The table below lists the density of states near the Fermi level and work function of 9 sheets that contain selenium, all calculated with optB86b-vdW in VASP. These calculations start from structures that had already been relaxed with PBE+D3(BJ).

```
crystal,form,DOS within 0.2 eV of the Fermi level (states/eV per atom),work function (eV)
VSbSe4,single layer,0.686,5.482
HfSnSe4,2 layers,0.221,5.999
NiSe,4 layers,1.157,5.043
GeSnSe4,4 layers,0.130,5.825
TiSnSe2S2,2 layers,0.240,6.057
HfNbSe4,single layer,0.439,5.132
NbSe2,4 layers,0.878,5.770
TiSe2,4 layers,0.310,5.514
TaSnSe4,2 layers,0.404,5.470
```

Crystals with a higher density of states near the Fermi level tend to have a smaller work function, though the trend is not strict. The trend breaks for NbSe2 relative to TaSnSe4, where a higher density of states near the Fermi level (0.878 states/eV per atom rather than 0.404 states/eV per atom) comes with a work function that is larger, namely 5.770 eV rather than 5.470 eV. TiSnSe2S2 versus GeSnSe4 breaks the pattern too. Although TiSnSe2S2 is the one with the higher density of states near the Fermi level (0.240 states/eV per atom, where GeSnSe4 has 0.130 states/eV per atom), its work function is larger, with 6.057 eV for TiSnSe2S2 compared with 5.825 eV for GeSnSe4. Splitting the table, the 4 crystals that contain tin come to a mean density of states near the Fermi level of 0.249 states/eV per atom, and the others to 0.694 states/eV per atom.